Using r2SCAN in the unnamed plane-wave code, we obtained the band gap, density and mean nearest-neighbour distance of 8 crystals with the half-Heusler structure that contain antimony. The table shows them. The column for mean atomic mass is derived from the formula rather than calculated.

| crystal | mean atomic mass (u) | band gap (eV) | density (g/cm³) | mean nearest-neighbour distance (Å) |
|---|---|---|---|---|
| ScNiSb | 75 | 0.36 | 6.669 | 2.6317 |
| TiCoSb | 76 | 1.20 | 7.572 | 2.5343 |
| ZrCoSb | 91 | 1.22 | 8.093 | 2.6265 |
| InNiSb | 98 | 0.00 | 8.159 | 2.6923 |
| MnRhSb | 93 | 0.00 | 8.177 | 2.6420 |
| NbFeSb | 90 | 0.74 | 8.640 | 2.5654 |
| DyNiSb | 114 | 0.00 | 9.003 | 2.7388 |
| GdPtSb | 158 | 0.26 | 10.808 | 2.8706 |

The mean nearest-neighbour distance is largest for GdPtSb, at 2.8706 Å, and smallest for TiCoSb, at 2.5343 Å. A trend links the two properties. When the mean nearest-neighbour distance is larger, the mean atomic mass is usually higher as well. An exception is ScNiSb. Its mean nearest-neighbour distance of 2.6317 Å is larger than the 2.5654 Å of NbFeSb. Its mean atomic mass of 75 u is lower than the 90 u of NbFeSb.